## Calculated change in volume per atom, maximum gap near the Fermi level and distance to the site's neighbours of point defects in crystals that contain aluminium

Below are change in volume per atom, maximum gap near the Fermi level and distance to the site's neighbours for 11 point defects in crystals that contain aluminium, as obtained from calculations with r2SCAN in VASP.

```
crystal,crystal structure,defect,change in volume (%),max. gap near the Fermi level (eV),mean distance to neighbours (Å)
InAlN2,Pna2_1,6.25% O,0.842,1.83,1.887
Al5GaN6,P31m,"C-doped, cell of 36 atoms",1.018,3.71,1.961
Sr3AlO4F,I4/mcm,"Cd-doped, cell of 36 atoms",3.373,3.87,2.097
Sc3AlInN5,Cm,"Ti-doped, cell of 30 atoms",-1.194,1.38,2.171
Al3InSbP3,Pmm2,"Sn-doped, cell of 32 atoms",0.158,0.93,2.571
GaAlAs2,Cm,"In-doped, cell of 32 atoms",1.403,1.62,2.606
Al3Ga2Sb5,R3m,"Si-doped, cell of 30 atoms",0.355,0.46,2.656
Al2O3,R-3c,16.7% Br,32.665,3.05,2.688
Al2GaIn2P5,Cm,"Pb-doped, cell of 30 atoms",1.096,0.94,2.693
AlGaIn2Sb4,Cm,"Hg-doped, cell of 32 atoms",0.837,0.36,2.788
ScAl2InS6,R3,"Hg-doped, cell of 40 atoms",2.057,2.15,2.930
```

Cd-doped Sr3AlO4F has the largest maximum gap near the Fermi level, at 3.87 eV. Hg-doped AlGaIn2Sb4 has the smallest, at 0.36 eV. Change in volume per atom and maximum gap near the Fermi level tend to move together here. Crystals with a larger change in volume per atom mostly show a larger maximum gap near the Fermi level. Hg-doped AlGaIn2Sb4 and Ti-doped Sc3AlInN5 do not follow this tendency. Hg-doped AlGaIn2Sb4 has the larger change in volume per atom (0.837 % against -1.194 %), but its maximum gap near the Fermi level is smaller (0.36 eV against 1.38 eV).